Worked example: electron mean free path at 300 K, phonon-limited resistivity at 300 K and elastic constant C13 of crystals of space group P-6m2

For this exercise we take 8 crystals of space group P-6m2 and tabulate their electron mean free path at 300 K, phonon-limited resistivity at 300 K and elastic constant C13. Every value was calculated with PBEsol, using the unnamed plane-wave code.

```
crystal   electron mean free path at 300 K (nm)  resistivity from phonons at 300 K (μΩ cm)  C13 (GPa)
Ta3W2N5                                       2                                         92     235.90
NbRuMoC                                       3                                         36     186.34
NbMoSiC                                       4                                         38     200.60
Nb2SiC                                        4                                         48     124.34
TiNi6Si4                                      5                                         50     152.44
NiRu5                                         6                                         10     181.26
InPd2Sb                                       8                                         15      95.31
Cu6PtRh                                      14                                          9     131.26
```

Of all the crystals listed, Ta3W2N5 has the highest elastic constant C13 (235.90 GPa) and InPd2Sb the lowest (95.31 GPa). As a general tendency, where the electron mean free path at 300 K is longer, the elastic constant C13 is lower. This does not hold for every pair. Although the electron mean free path at 300 K of NiRu5 (6 nm) is longer than that of Nb2SiC (4 nm), the elastic constant C13 of NiRu5 is higher: 181.26 GPa against 124.34 GPa.